Collected here are 16 crystals of space group P-6m2 that contain nitrogen together with their formation energy and volume per atom, as calculated in VASP 6.6.1 with PBEsol.

```
crystal,formation energy (eV/atom),volume per atom (Å³)
ZrNb5N6,-1.45,10.6
W3Mo5N8,-0.54,9.9
HfTi3N4,-1.84,9.8
TaMo2CN2,-0.75,10.2
ScCu2IN2,-0.28,14.1
MgZnNF,-1.31,11.9
W4Mo3N7,-0.42,10.0
ZrHf3Nb4N8,-1.63,10.9
Nb4VN5,-1.34,10.2
YNbSeN2,-1.42,15.3
TiNbBr2N2,-0.76,17.7
TiIn2CoN4,-0.17,12.9
Mg2MoN2F,-1.25,11.3
Cr4MoN5,-0.68,8.3
TaNb2VN4,-1.34,10.1
Cr2WN3,-0.58,8.7
```

Sorting the crystals by volume per atom leaves their formation energy without any recognisable pattern. The mean formation energy is −0.51 eV/atom for the 3 crystals that contain tungsten and −1.09 eV/atom for those that do not.